## Crystals that contain arsenic: minimum direct gaps

This table covers 11 crystals that contain arsenic. It gives their minimum direct gaps, calculated with LDA (VWN). The program was FLEUR MaX-R8.1. A relaxation with PBE preceded these calculations. The mean atomic mass is taken directly from the formula.

| crystal | structure | minimum direct gap (eV) | mean atomic mass (u) |
|---|---|---|---|
| Al2AsP | P3m1 | 1.734 | 39.96 |
| Al2GaAsP2 | P3m1 | 1.343 | 43.43 |
| AlBAs2 | P3m1 | 0.264 | 46.91 |
| PbSbAsO6 | P312 | 2.340 | 55.54 |
| GaAl3As4 | P-43m | 0.952 | 56.29 |
| Al2GaAs3 | I-4m2 | 0.905 | 58.08 |
| Ga5As2P3 | R3m | 0.591 | 59.14 |
| GaAlAs2 | P-4m2 | 0.647 | 61.64 |
| GaAlAs2 | P3m1 | 0.405 | 61.64 |
| Al3Sb2As | P3m1 | 0.221 | 66.56 |
| Cu6Hg3As4S12 | R3 | 0.151 | 66.70 |

The minimum direct gap and the mean atomic mass tend to move in opposite directions. A larger minimum direct gap usually comes with a lower mean atomic mass. Compare Al2GaAs3 and AlBAs2. The minimum direct gap of Al2GaAs3 is larger: 0.905 eV against 0.264 eV. But its mean atomic mass is higher: 58.08 u against 46.91 u. Of all entries, PbSbAsO6 has the largest minimum direct gap: 2.340 eV. At the other end is Cu6Hg3As4S12, with 0.151 eV.